Below are the mean nearest-neighbour distance and density of 15 crystals that contain silicon. They were calculated with AM05. The program was VASP.

<table>
<tr><th>crystal</th><th>mean nearest-neighbour distance (Å)</th><th>density (g/cm³)</th></tr>
<tr><td>NbPtSi2 (Pmmm)</td><td>2.6474</td><td>9.98</td></tr>
<tr><td>TiSi (Cmmm)</td><td>2.6204</td><td>4.50</td></tr>
<tr><td>ZrVSi4 (F222)</td><td>2.5463</td><td>4.93</td></tr>
<tr><td>SiTe2 (P4_12_12)</td><td>2.5141</td><td>4.74</td></tr>
<tr><td>W2Si (I4/mcm)</td><td>2.4994</td><td>15.48</td></tr>
<tr><td>Cu2Si (P-62m)</td><td>2.4558</td><td>7.21</td></tr>
<tr><td>ZrNiSi2 (Pmn2_1)</td><td>2.4403</td><td>6.12</td></tr>
<tr><td>PdPtSi2 (Pmc2_1)</td><td>2.4245</td><td>10.16</td></tr>
<tr><td>Ta3Co3Si2Ge (P-6)</td><td>2.4230</td><td>11.84</td></tr>
<tr><td>Si3Ge4Sn (Fmm2)</td><td>2.4177</td><td>4.42</td></tr>
<tr><td>Ni2Ir2SiGe3 (Pm)</td><td>2.3678</td><td>11.16</td></tr>
<tr><td>HfNi2Si2 (I4/mmm)</td><td>2.3619</td><td>8.88</td></tr>
<tr><td>CrSi (zinc blende)</td><td>2.3336</td><td>3.40</td></tr>
<tr><td>SnGeSiC (Cm)</td><td>2.0937</td><td>5.33</td></tr>
<tr><td>Si4GeC3 (P-43m)</td><td>1.9922</td><td>3.63</td></tr>
</table>

Sorting these crystals by density gives no clear pattern in the mean nearest-neighbour distance.